Results on formation energy and band gap for crystals of space group Pm that contain oxygen

The table below lists the formation energy and band gap of 6 crystals of space group Pm that contain oxygen, as calculated with PBE in GPAW. The mean atomic mass is included for reference. It is obtained from the formula and does not depend on the calculations.

| crystal | formation energy (eV/atom) | band gap (eV) | mean atomic mass (u) |
|---|---|---|---|
| Y2SiGeO7 | -2.8681 | 4.12 | 36 |
| Ta2NbBiO10 | -2.2119 | 0.00 | 59 |
| Ta3NbAs4O20 | -1.9658 | 2.73 | 45 |
| W2GeSnO10 | -1.7231 | 0.86 | 51 |
| TaBiSb2O10 | -1.4035 | 0.00 | 57 |
| CuSnO2 | -0.8273 | 0.00 | 54 |

Where the band gap is larger, the mean atomic mass is usually lower.